For 14 crystals of four elements, we calculated elastic constant C44, mean nearest-neighbour distance and shear modulus with MACE-MPA-0, using MACE. The results are given in the following table.

```
crystal     structure  C44 (GPa)  mean nearest-neighbour distance (Å)  shear modulus (GPa)
Ta3Nb4VC4        P3m1       83.5                                2.173                107.8
LuYAl2O6        P-3m1      138.6                                1.940                 84.8
Mn4AlGaC2       P-6m2       78.2                                2.120                 83.8
ScNbGe2O8         I-4       50.0                                1.847                 71.9
LiTa2AgO6          R3       57.7                                2.011                 64.8
CaLu2CrO6         R-3       36.7                                2.033                 53.4
CaLa2MnO6         R-3       32.5                                2.062                 39.9
AgPt2BiO4      I4/mmm       24.1                                2.066                 39.0
Al2Ga6As7N       P3m1       28.4                                2.375                 27.9
SrZrAg2Sn2        R3m       21.1                                2.863                 22.2
CoPb2TeSe2       P3m1       19.2                                2.782                 15.5
ZnPbAsP          P3m1        6.5                                2.530                 13.7
K2TiSb2S6         P-3        8.0                                2.640                 13.1
MnIn2AgS4       I-42m       15.2                                2.466                 12.3
```

When the crystals are compared pairwise, the one with the higher elastic constant C44 mostly has the smaller mean nearest-neighbour distance. Not every pair follows the rule. For Ta3Nb4VC4 the elastic constant C44 is 83.5 GPa and for CaLu2CrO6 it is 36.7 GPa, yet the mean nearest-neighbour distance of Ta3Nb4VC4 (2.173 Å) is larger than that of CaLu2CrO6 (2.033 Å).

The results here do not indicate whether every crystal listed can be made. Several may exist only on paper.